We calculated the formation energy, lattice parameter a and lattice parameter b of 8 crystals of space group P2_12_12_1 with PBE, using VASP, and the results are collected in the following table. The values of the mean atomic mass derive from the formula of each crystal, not from the calculations.

| crystal | formation energy (eV/atom) | a (Å) | mean atomic mass (u) | b (Å) |
|---|---|---|---|---|
| CsSmMnSe4 | −1.39 | 6.45 | 93.44 | 7.17 |
| BaMnAs | −0.48 | 6.20 | 89.06 | 6.83 |
| SrCoGe | −0.28 | 6.43 | 73.06 | 6.44 |
| AlH3Se3 | −0.23 | 6.98 | 38.13 | 6.98 |
| PdAsBr | −0.18 | 6.07 | 87.08 | 6.37 |
| PdPBr | −0.18 | 5.77 | 72.43 | 6.72 |
| Ag2Se | −0.07 | 4.53 | 98.24 | 7.08 |
| Rb2VAs | 0.12 | 6.03 | 74.20 | 8.12 |

As a rule, though not without exceptions, crystals whose formation energy is higher have a smaller lattice parameter a. One departure from the trend involves AlH3Se3 and BaMnAs: AlH3Se3 has the higher formation energy of the two (−0.23 eV/atom versus −0.48 eV/atom) but the larger lattice parameter a (6.98 Å versus 6.20 Å). The lattice parameter a ranges from 4.53 Å for Ag2Se to 6.98 Å for AlH3Se3.